Calculated elastic constant C13, elastic constant C33 and density of crystals that contain carbon

The table below lists the calculated elastic constant C13, elastic constant C33 and density of 6 crystals that contain carbon. All values were obtained with SevenNet-l3i5 in SevenNet.

| crystal | structure | C13 (GPa) | C33 (GPa) | density (g/cm³) |
|---|---|---|---|---|
| HfV2C3 | P-3m1 | 191.5 | 436.3 | 8.65 |
| Ta2Mo2CN | I-4m2 | 149.2 | 284.3 | 12.29 |
| Mo2AlC | P-6m2 | 149.1 | 408.9 | 7.15 |
| Ti5AlSiC3 | R3m | 95.1 | 285.2 | 4.25 |
| Cd4CBr4 | I4/mmm | 38.0 | 81.5 | 6.33 |
| Si3Sn4C | P3m1 | 35.8 | 112.5 | 4.73 |

The elastic constant C13 and the density largely move together, so a higher elastic constant C13 mostly comes with a higher density. The trend does not hold for HfV2C3 and Ta2Mo2CN. Although the elastic constant C13 of HfV2C3, 191.5 GPa, is higher than that of Ta2Mo2CN, 149.2 GPa, its density is lower, at 8.65 g/cm³ against 12.29 g/cm³.